For this exercise I calculated the mean nearest-neighbour distance, band gap and density of 7 crystals that contain sulfur with WC, running Quantum ESPRESSO, and collected the results in the table below. The mean atomic mass column is taken from the formula, not from the calculations.

```
crystal            mean nearest-neighbour distance (Å)  mean atomic mass (u)  band gap (eV)  density (g/cm³)
CdZnS2 (Pmn2_1)                                  2.368                  60.5           1.34             4.60
MgZnHgS3 (P3m1)                                  2.406                  64.4           0.81             4.78
Cd6TeSe3S2 (P3m1)                                2.591                  91.9           0.00             5.50
CdHgS2 (P4/mmm)                                  2.707                  94.3           0.00             7.77
Cd2HgTe2S (Imm2)                                 2.693                 118.8           0.00             6.31
MgPbSeS (P3m1)                                   2.575                  85.6           0.98             4.72
Sc2S3 (C2/m)                                     2.495                  37.2           0.99             2.99
```

Of all entries, CdHgS2 has the highest density, at 7.77 g/cm³, and Sc2S3 the lowest, at 2.99 g/cm³. Crystals with a higher mean atomic mass mostly have a higher density as well. There are exceptions, such as Cd2HgTe2S and CdHgS2: Cd2HgTe2S has the higher mean atomic mass (118.8 u against 94.3 u), yet its density is lower (6.31 g/cm³ against 7.77 g/cm³). Why is Cd2HgTe2S less dense than CdHgS2 when its atoms are heavier? Each atom takes up more space, 31.23 Å³ against 20.14 Å³. Density is mean atomic mass over volume per atom, so the larger volume outweighs the extra mass. I split the table into the 4 crystals that contain cadmium and the remaining ones. Their mean densities are 6.04 g/cm³ and 4.16 g/cm³. With WC, calculated band gaps usually come out smaller than the measured values. Keep in mind that these calculations say nothing about whether each crystal can actually be made. Some are known only on paper.